Using Quantum ESPRESSO 7.5 and RPBE, we calculated the band gaps for 8 crystals of space group R3m that contain phosphorus, and the table shows the results. The atomic positions and cell shapes come from an earlier relaxation with PBEsol. The mean atomic mass is simply worked out from the formula, not calculated like the other properties.

```
crystal	mean atomic mass (u)	band gap (eV)
In2AsP	83.9	0.19
Al2BiP	73.5	0.00
AlIn4P5	64.1	1.10
AlGaSbP	62.4	0.00
Ga2AsP	61.3	1.13
Al2SbP	51.7	0.44
Al5As4P	46.6	1.47
Al2Ga2InP5	46.3	1.36
```

Although the mean atomic mass of AlGaSbP (62.4 u) is close to that of Ga2AsP (61.3 u), the two differ clearly in band gap: 0.00 eV for AlGaSbP, 1.13 eV for Ga2AsP. Look down the table and a trend appears: crystals whose mean atomic mass is higher usually have a band gap that is smaller. In2AsP and AlGaSbP go against this trend. In2AsP has the higher mean atomic mass (83.9 u against 62.4 u), yet its band gap is larger, at 0.19 eV against 0.00 eV.